Below you'll find 13 crystals that contain oxygen with their band gaps. These are calculated values. The method was PBEsol, run in FLEUR MaX-R8.1. The structures were not relaxed with the method used here. That step was done with PBE. Mean atomic mass needs no calculation here. The formula alone gives it.

<table>
<tr><th>crystal</th><th>structure</th><th>band gap (eV)</th><th>mean atomic mass (u)</th></tr>
<tr><td>Sr2TiPbO6</td><td>P4/mmm</td><td>0.2</td><td>52.63</td></tr>
<tr><td>InAgO</td><td>half-Heusler</td><td>0.0</td><td>79.56</td></tr>
<tr><td>AlGaAg2O4</td><td>P-3m1</td><td>0.9</td><td>47.06</td></tr>
<tr><td>AlGa3O6</td><td>Cm</td><td>2.3</td><td>33.21</td></tr>
<tr><td>ZrGeO4</td><td>I-4m2</td><td>2.8</td><td>37.98</td></tr>
<tr><td>TiZnO3</td><td>R-3</td><td>3.0</td><td>32.25</td></tr>
<tr><td>Cu2GeO2</td><td>C2/c</td><td>1.1</td><td>46.34</td></tr>
<tr><td>AlGaO3</td><td>R-3c</td><td>2.8</td><td>28.94</td></tr>
<tr><td>AlInO3</td><td>R3c</td><td>2.2</td><td>37.96</td></tr>
<tr><td>ZnGeSnO4</td><td>Pmma</td><td>0.0</td><td>45.82</td></tr>
<tr><td>SnPb3O</td><td>Pm-3m</td><td>0.0</td><td>151.26</td></tr>
<tr><td>TiO2</td><td>P4_2/mnm</td><td>1.8</td><td>26.62</td></tr>
<tr><td>AlGaCu2O4</td><td>P2/m</td><td>1.2</td><td>35.97</td></tr>
</table>

Crystals with a larger band gap mostly have a lower mean atomic mass. It is a tendency, not a strict rule. ZrGeO4 is one case that doesn't fit. Its band gap of 2.8 eV is larger than the 1.8 eV of TiO2. Its mean atomic mass of 37.98 u is higher than the 26.62 u of TiO2.

Keep in mind that PBEsol tends to give band gaps below the measured values.